Given: the band gaps of 9 crystals that contain boron, as calculated with LDA in FLEUR MaX-R8.1. Structures: relaxed with PBEsol before the calculations reported here. Unlike the other columns, the mean atomic mass comes from the formula, not from the calculations.

| crystal | structure | mean atomic mass (u) | band gap (eV) |
|---|---|---|---|
| NaBH4 | P4_2/nmc | 6 | 5.8 |
| BC2N | Pmm2 | 12 | 1.6 |
| B2AsP | P3m1 | 32 | 0.9 |
| GaBP2 | R3m | 36 | 0.3 |
| GaBP2 | P3m1 | 36 | 0.2 |
| CoB | Pnma | 35 | 0.0 |
| CoNi2PtB4 | Pm | 52 | 0.0 |
| LaCo2B2 | I4/mmm | 56 | 0.0 |
| Ti2TaB6 | R-3m | 38 | 0.0 |

As a tendency, the mean atomic mass is lower where the band gap is larger. GaBP2 (R3m) and CoB go against it. Although the band gap of GaBP2 (R3m) (0.3 eV) is larger than that of CoB (0.0 eV), its mean atomic mass (36 u) is higher than the 35 u of CoB.